For each of 7 crystals of three elements, the workflow calculated the Poisson's ratio, transverse speed of sound, maximum zone-centre phonon frequency without LO shift and shear modulus with MACE-MPA-0, using MACE. The results are collected in the following table.

```
crystal	structure	Poisson's ratio	transverse speed of sound (km/s)	max. phonon at Γ, no LO shift (cm⁻¹)	shear modulus (GPa)
Ta2NbC3	Cmcm	0.2642	4.13	610	206.03
NbW2Mo3	Amm2	0.3331	3.07	246	120.91
CoIrSi2	Pmc2_1	0.3006	2.96	412	86.06
CoNi3Pd2	C2	0.3404	2.59	250	65.61
LaBi3O8	Cm	0.3045	2.12	605	35.90
Si3CO8	P1	0.2428	3.69	1174	28.76
Au2GeO2	C2/c	0.3618	1.30	407	17.15
```

In general, a higher Poisson's ratio goes along with a lower maximum zone-centre phonon frequency without LO shift in these crystals, with some exceptions. One exception is Au2GeO2 compared with NbW2Mo3. Although the Poisson's ratio of Au2GeO2 is higher, at 0.3618 against 0.3331, its maximum zone-centre phonon frequency without LO shift of 407 cm⁻¹ is higher than the 246 cm⁻¹ of NbW2Mo3.